### Calculated degree of spin polarisation near the Fermi level and net spin moment per atom for crystals of space group I4/mmm that contain copper

This page collects 6 crystals of space group I4/mmm that contain copper together with their degree of spin polarisation near the Fermi level and net spin moment per atom, which we calculated with WC using FLEUR. Before these calculations, all structures were relaxed with PBEsol. Note on the columns: the mean atomic mass follows from the formula alone and does not depend on the calculations.

```json
[
  {"crystal": "Ni3Cu4", "mean atomic mass (u)": 61, "degree of spin polarisation (%)": 40, "net moment per atom (μB)": 0.11},
  {"crystal": "Al2Co2Cu", "mean atomic mass (u)": 47, "degree of spin polarisation (%)": 54, "net moment per atom (μB)": 0.45},
  {"crystal": "CoCu2", "mean atomic mass (u)": 62, "degree of spin polarisation (%)": 60, "net moment per atom (μB)": 0.52},
  {"crystal": "Co2NiCu", "mean atomic mass (u)": 60, "degree of spin polarisation (%)": 72, "net moment per atom (μB)": 0.96},
  {"crystal": "Sm2CuO4", "mean atomic mass (u)": 61, "degree of spin polarisation (%)": 95, "net moment per atom (μB)": 1.40},
  {"crystal": "Pr2CuO4", "mean atomic mass (u)": 58, "degree of spin polarisation (%)": 98, "net moment per atom (μB)": 0.50}
]
```

Sm2CuO4 shows the largest net spin moment per atom in this set, 1.40 μB, and Ni3Cu4 the smallest, 0.11 μB. Crystals with a larger net spin moment per atom mostly have a higher degree of spin polarisation near the Fermi level as well, although the trend is not strict. The tendency does not hold for Co2NiCu and Pr2CuO4. Although the net spin moment per atom of Co2NiCu is larger (0.96 μB against 0.50 μB), its degree of spin polarisation near the Fermi level is lower than that of Pr2CuO4 (72 % against 98 %).